**Computed band gaps of crystals that contain arsenic**

Calculations with PBE, performed in SIESTA, yield the band gaps of the 15 crystals that contain arsenic listed below. All calculations use structures relaxed beforehand with PBEsol. The mean atomic mass is determined by the formula alone and requires no calculation.

```
crystal                mean atomic mass (u)  band gap (eV)
Li7VAs4 (C2/c)                        33.27           0.92
AlB3As2P2 (Cm)                        33.90           0.00
Ca4SbAsO (I4mm)                       53.28           1.14
GaAlAs2 (P-4m2)                       61.64           1.22
Ga3AlAs4 (Pm)                         66.98           0.80
Al3In3SbAs3P2 (P31m)                  69.49           0.90
Ga5SbAs4 (Cm)                         77.01           0.33
In2BAs3 (P3m1)                        77.54           0.00
AlGaIn2As4 (Cm)                       78.25           0.41
Ba2Mn2As2O (P6_3/mmc)                 78.63           0.00
Al2In2SbAs3 (C2)                      78.77           0.65
GaInAs2 (R3m)                         83.60           0.00
Ru6GeAs (R-3m)                        94.25           0.00
Ga5In2Sb5As2 (Cm)                     95.49           0.00
AlIn7Sb5As3 (P3m1)                   104.02           0.00
```

The band gap and the mean atomic mass tend to move in opposite directions across the table. An exception is Al2In2SbAs3 compared with AlB3As2P2. Although Al2In2SbAs3 has the larger band gap, 0.65 eV against 0.00 eV, its mean atomic mass of 78.77 u is higher than the 33.90 u of AlB3As2P2. It should be kept in mind that these calculations say nothing about whether all of the crystals can be made. Several of them exist only on paper.